For 11 crystals that contain scandium, we calculated the minimum direct gaps with G0W0@PBE in VASP, and the results are collected below. For the structures, we used geometries relaxed with PBE+D3(BJ). The column for mean atomic mass is derived from the formula alone and is not a calculated result.

```
crystal,mean atomic mass (u),minimum direct gap (eV)
ScVAs2Br2 (Pm),67.6,1.01
ScNbP2I2 (Pm),75.6,1.41
ScBiTeSe2 (R3m),107.9,1.09
ScAuCl4 (C2/m),64.0,3.17
ScAlO3 (P3m1),24.0,5.43
ScBiTe2Se (R3m),117.6,0.90
YScO3 (P3m1),36.4,5.94
ScInTeSe2 (R3m),89.1,1.36
LiScBr4 (Cmmm),61.9,4.57
ScAlO3 (R3m),24.0,4.81
ScBiTe2S (R3m),108.2,0.90
```

On the whole, crystals with a higher mean atomic mass have a smaller minimum direct gap, though the trend is not strict. Comparing ScInTeSe2 and ScVAs2Br2 shows an exception. The mean atomic mass is higher for ScInTeSe2 (89.1 u) than for ScVAs2Br2 (67.6 u). The minimum direct gap, however, is larger for ScInTeSe2 (1.36 eV) than for ScVAs2Br2 (1.01 eV). The 3 crystals that contain oxygen have a mean minimum direct gap of 5.39 eV, compared with 1.80 eV for the rest.